Calculated change in volume per atom, distance to the site's neighbours and substitution energy of point defects in crystals that contain zinc

The table below lists the change in volume per atom, distance to the site's neighbours and substitution energy of 17 point defects in crystals that contain zinc, all calculated with PET-OMAD-S+D3(BJ) in UPET 0.3.1.

| crystal | crystal structure | defect | change in volume (%) | mean distance to neighbours (Å) | substitution energy (eV) |
|---|---|---|---|---|---|
| Zn3Hg2S5 | R3m | N-doped, cell of 30 atoms | -3.53 | 1.94 | 2.899 |
| ZnSnP2 | I-42d | Cu-doped, cell of 32 atoms | -0.99 | 2.23 | 0.665 |
| ZnCu2GeS4 | I-42m | Si-doped, cell of 40 atoms | -0.69 | 2.15 | -0.858 |
| MgZnCdTe3 | P6_3mc | Cl-doped, cell of 36 atoms | -0.36 | 2.75 | -0.750 |
| Zn6Se5S | Cm | As-doped, cell of 24 atoms | 0.03 | 2.35 | 1.908 |
| MgZn5Te3S3 | P3m1 | P-doped, cell of 36 atoms | 0.10 | 2.31 | 1.762 |
| ZnTe | wurtzite | Sn-doped, cell of 36 atoms | 0.11 | 2.56 | 2.487 |
| ZnGaNO | Pca2_1 | Ge-doped, cell of 32 atoms | 0.15 | 1.85 | 0.855 |
| Zn3Cd2Se4S | R3m | In-doped, cell of 40 atoms | 0.35 | 2.50 | 0.428 |
| ZnCd3Se4 | P-43m | Ag-doped, cell of 32 atoms | 0.79 | 2.56 | 1.699 |
| ZnCd2HgSe3S | Pm | Sb-doped, cell of 32 atoms | 0.91 | 2.65 | 1.628 |
| Cu2ZnSnS4 | I-42m | In-doped, cell of 32 atoms | 2.15 | 2.47 | 0.874 |
| Cu2ZnSnSe4 | I-4 | Al-doped, cell of 32 atoms | 2.33 | 2.41 | -0.197 |
| ZnCdSeS | R3m | I-doped, cell of 28 atoms | 2.72 | 2.81 | 0.480 |
| Mg3Zn2O5 | I4/mmm | Bi-doped, cell of 50 atoms | 3.88 | 2.29 | 6.631 |
| MgZnO2 | R3m | La-doped, cell of 32 atoms | 4.64 | 2.27 | 1.446 |
| Mg5ZnO6 | C2/m | In-doped, cell of 24 atoms | 4.73 | 2.20 | 5.053 |

The substitution energy does not follow the distance to the site's neighbours in any recognisable way here.